**Computed volume per atom and density of states near the Fermi level for crystals that contain nitrogen**

For 8 crystals that contain nitrogen, the table reports the volume per atom and density of states near the Fermi level as calculated with r2SCAN-L in VASP. The calculations do not produce the mean atomic mass. The formula alone determines it.

| crystal | structure | volume per atom (Å³) | DOS within 0.2 eV of the Fermi level (states/eV per atom) | mean atomic mass (u) |
|---|---|---|---|---|
| B5As4N | R3m | 12.330 | 0.03 | 36.8 |
| Al3AsN2 | I-4m2 | 13.631 | 0.06 | 30.6 |
| Ga3AsN2 | I-4m2 | 14.757 | 0.09 | 52.0 |
| TaMoN | P4/nmm | 12.469 | 0.27 | 97.0 |
| Hf3TiN4 | Pmmm | 11.140 | 0.36 | 79.9 |
| Ti2SiN | P6_3/mmc | 12.284 | 0.38 | 34.5 |
| MoN | P6_3/mmc | 10.113 | 0.39 | 55.0 |
| TiTa3N4 | P-6m2 | 10.657 | 0.46 | 80.8 |

As a rule, the density of states near the Fermi level is lower where the volume per atom is larger, with some exceptions. Against the trend, the density of states near the Fermi level of Ga3AsN2 is higher than that of B5As4N, 0.09 states/eV per atom against 0.03 states/eV per atom, although its volume per atom is larger, 14.757 Å³ against 12.330 Å³. B5As4N and Ti2SiN have nearly the same volume per atom (12.330 Å³ and 12.284 Å³) but clearly different densities of states near the Fermi level (0.03 states/eV per atom and 0.38 states/eV per atom). Among the crystals that contain arsenic, 3 in number, the density of states near the Fermi level averages 0.06 states/eV per atom. Among the rest it averages 0.37 states/eV per atom.